## Crystals of space group I4/mmm: minimum optical phonon frequency, transverse speed of sound and Poisson's ratio

Here we collect calculated minimum optical phonon frequency, transverse speed of sound and Poisson's ratio for 9 crystals of space group I4/mmm. The calculations used PBEsol and were run in CP2K 2026.2.

| crystal | min. optical phonon at Γ (cm⁻¹) | transverse speed of sound (km/s) | Poisson's ratio |
|---|---|---|---|
| Cs5Sr2Bi3 | 20.4 | 1.26 | 0.26 |
| K5Sr2Bi3 | 27.9 | 1.57 | 0.24 |
| Ba2HfSe2S2 | 60.9 | 2.33 | 0.27 |
| Sr4Sb2O | 68.4 | 2.50 | 0.22 |
| Li3Cl2F | −232.8 | 3.31 | 0.21 |
| NbGe2 | 160.6 | 3.81 | 0.19 |
| TaAl3 | 164.7 | 3.95 | 0.18 |
| Al2Ru | 254.4 | 4.52 | 0.21 |
| NbAl3 | 170.9 | 4.88 | 0.17 |

- The minimum optical phonon frequency ranges from −232.8 cm⁻¹ for Li3Cl2F to 254.4 cm⁻¹ for Al2Ru.
- Crystals with a higher transverse speed of sound mostly have a higher minimum optical phonon frequency as well, though this is a tendency and not a strict rule.
- Compare Li3Cl2F with K5Sr2Bi3. Although Li3Cl2F has the higher transverse speed of sound (3.31 km/s versus 1.57 km/s), its minimum optical phonon frequency of −232.8 cm⁻¹ is lower than the 27.9 cm⁻¹ of K5Sr2Bi3.

In the phonon table, negative frequencies are the usual way of writing imaginary ones. An imaginary frequency means the structure is not stable in this form.